The table lists the band gap and formation energy of 10 crystals that contain beryllium, which we calculate with PBE in GPAW. The column for mean atomic mass follows directly from each formula and involves no calculation of the crystal.

```
crystal           structure  band gap (eV)  mean atomic mass (u)  formation energy (eV/atom)
Ca3BeF8                Cmmm          5.421                    23                       −3.44
BeSe            zinc blende          2.679                    44                       −0.80
Be3CdSe2S2             P3m1          2.254                    45                       −0.77
ZnBeSe2                P3m1          2.123                    58                       −0.71
ZnBe5Cd3Hg3S12         P31m          0.846                    60                       −0.59
LiBe2CdGe            P4/nmm          0.000                    42                        0.26
BeInP                P4/nmm          0.000                    52                       −0.12
HfBe12               I4/mmm          0.000                    22                       −0.15
Be12Fe               I4/mmm          0.000                    13                       −0.04
La2Be3P4              P-6m2          0.000                    48                       −0.69
```

Crystals with a larger band gap mostly have a lower formation energy. An exception is ZnBe5Cd3Hg3S12, whose band gap of 0.846 eV is larger than that of La2Be3P4 (0.000 eV), while its formation energy, −0.59 eV/atom, is higher than that of La2Be3P4, −0.69 eV/atom.